### Distance to the site's neighbours, substitution energy and change in volume per atom of nitrogen-doped crystals

This table gathers calculated distance to the site's neighbours, substitution energy and change in volume per atom for 16 nitrogen-doped crystals. The calculations were done in VASP 6.6.1 with PBEsol.

```
crystal	crystal structure	defect	mean distance to neighbours (Å)	substitution energy (eV)	change in volume (%)
YScO3	R32	N-doped, cell of 30 atoms	2.29	5.50	0.726
ScZnGaO4	R3m	N-doped, cell of 28 atoms	2.12	5.45	0.508
La2O3	C2/m	N-doped, −1% biaxial strain in the (11-20) plane, cell of 30 atoms	2.72	5.35	0.511
Mg4ZnO5	R-3m	N-doped, cell of 40 atoms	2.11	5.03	0.332
TiSi3O8	Immm	N-doped, cell of 36 atoms	1.86	4.85	0.687
In2PO5	P-1	N-doped, cell of 32 atoms	1.59	4.36	0.134
Ca3PbO	Pm-3m	N-doped, cell of 35 atoms	2.37	3.56	0.502
HfTiW2O8	Cmmm	N-doped, cell of 24 atoms	2.04	2.96	0.093
ReW2O9	Cmmm	N-doped, cell of 24 atoms	1.92	2.94	1.117
CaPd3O4	Pm-3n	N-doped, cell of 32 atoms	1.96	2.75	-0.131
Cu7AgO4	P2/m	N-doped, cell of 24 atoms	1.80	2.34	-0.352
RuO2	P4_2/mnm	N-doped, cell of 24 atoms	1.89	2.33	0.344
SiGe	Imm2	N-doped, −1% biaxial strain in the (001) plane, cell of 32 atoms	2.21	0.15	-5.189
Si2GeC	Pmm2	N-doped, cell of 32 atoms	2.02	-0.95	-0.933
Si4GeC3	Pmm2	N-doped, cell of 32 atoms	2.01	-1.47	0.199
ZrHfC2	R-3m	N-doped, cell of 28 atoms	2.32	-2.43	-0.434
```

The substitution energy and the change in volume per atom mostly rise together here. N-doped Mg4ZnO5 and N-doped ReW2O9 go against this. Although N-doped Mg4ZnO5 has the higher substitution energy of the two, 5.03 eV against 2.94 eV, its change in volume per atom is smaller, 0.332 % against 1.117 %. If we split the table, the 3 crystals that contain carbon come to a mean substitution energy of −1.62 eV, compared with 3.66 eV for the others. The defect energies are for neutral defects, with atoms exchanged with the pure elements.